Computed mean nearest-neighbour distance and surface energy across films that contain silicon

For 8 films that contain silicon, the mean nearest-neighbour distance and surface energy were calculated with PET-MAD-S 1.6 using UPET 0.3.1, and the table gives the results.

| crystal | crystal structure | film | mean nearest-neighbour distance (Å) | surface energy (J/m²) |
|---|---|---|---|---|
| SrSi2(11-20) | R-3m | 7.8 Å | 2.5954 | 0.994 |
| ZrTiSi4(110) | F222 | 6.4 Å | 2.4928 | 2.117 |
| OsSi(001) | P2_13 | 12.0 Å | 2.3776 | 3.137 |
| WSiGe(010) | Pmmn | 4.0 Å | 2.5453 | 1.660 |
| RuSi(001) | P2_13 | 4.7 Å | 2.3922 | 2.253 |
| PdPtSiGe(010) | P2_1/m | 7.2 Å | 2.4127 | 1.342 |
| LaSi(010) | Pnma | 5.9 Å | 2.7614 | 1.014 |
| TiTaSi4(010) | Amm2 | 7.1 Å | 2.4627 | 2.153 |

Where the surface energy is higher, the mean nearest-neighbour distance is usually smaller. The tendency fails for ZrTiSi4(110) and PdPtSiGe(010). Although ZrTiSi4(110) has the higher surface energy, 2.117 J/m² against 1.342 J/m², its mean nearest-neighbour distance of 2.4928 Å is larger than the 2.4127 Å of PdPtSiGe(010).